For this screening we calculated the bulk modulus and shear modulus of 11 crystals of space group Pmm2 that contain platinum using PET-OMat-S as implemented in UPET 0.3.1, and the results are collected in the table.

```
crystal      bulk modulus (GPa)  shear modulus (GPa)
Cu4Ag3Pt                  126.9                   37
Pd2PtRuSi8                137.3                    9
Al4NiCu2Pt                141.2                   43
FeCoNi3Pt3                143.3                   95
MnFe2Pd8Pt                151.8                   64
MnFe2Co7Pt2               152.2                   67
MnNi6Pt                   177.5                   72
MnCoNi4Pt2                179.5                   88
FeNi4Pd2Pt                186.3                   77
FeNi6Pt                   190.0                   76
PtIrWMo                   286.8                  154
```

At the top of the range, the shear modulus of PtIrWMo is highest, at 154 GPa. At the bottom sits Pd2PtRuSi8, with 9 GPa. The shear modulus and the bulk modulus follow each other fairly well. A higher shear modulus usually means a higher bulk modulus. Compare FeCoNi3Pt3 with MnNi6Pt: the shear modulus is higher for FeCoNi3Pt3 (95 GPa against 72 GPa), while the bulk modulus is lower (143.3 GPa against 177.5 GPa).